This table records the calculated electron affinity and surface energy for 16 films that contain scandium. All calculations were done with r2SCAN in VASP.

| crystal | crystal structure | film | electron affinity (eV) | surface energy (J/m²) |
|---|---|---|---|---|
| ScAl2InN4(11-20) | P3m1 | 8.3 Å | 3.070 | 1.515 |
| YSc2InN4(100) | I4/mmm | 11.6 Å | 2.515 | 1.083 |
| Sc3InN4(100) | I4/mmm | 11.3 Å | 2.503 | 1.214 |
| LaScAl2O6(100) | Imm2 | 8.0 Å | 2.805 | 1.760 |
| ScInO3(0001) | R-3 | 19.1 Å | 2.877 | 1.367 |
| ScBN2(001) | C2/m | 9.8 Å | 4.618 | 0.510 |
| YSc4N5(100) | C2/m | 14.1 Å | 3.320 | 3.168 |
| ScAlN2(11-20) | R3m | 11.5 Å | 1.927 | 1.494 |
| ScNiSb(110) | half-Heusler | 4.3 Å | 3.396 | 1.417 |
| Sc2GaN3(100) | Cmc2_1 | 16.1 Å | 1.676 | 1.649 |
| Sc3Al2N5(100) | C2/m | 13.2 Å | 2.904 | 3.119 |
| ScTaO4(100) | I-4m2 | 5.9 Å | 3.893 | 1.123 |
| Sc2O3(100) | C2/m | 16.9 Å | 2.526 | 1.168 |
| Y2ScAlO6(11-20) | P-6m2 | 3.5 Å | 2.033 | 1.101 |
| ScAlIn2N4(010) | Cm | 5.1 Å | 3.728 | 1.690 |
| Sc2GeTe4(100) | I-4m2 | 8.8 Å | 4.127 | 0.301 |

YSc4N5(100) gave the highest surface energy of all the crystals listed (3.168 J/m²), and Sc2GeTe4(100) gave the lowest surface energy (0.301 J/m²). Comparing the electron affinity with the surface energy gave no clear pattern for the crystals in the table. For ScInO3(0001) and Sc3Al2N5(100), the electron affinity was almost the same (2.877 eV and 2.904 eV), while the surface energy was clearly different (1.367 J/m² and 3.119 J/m²).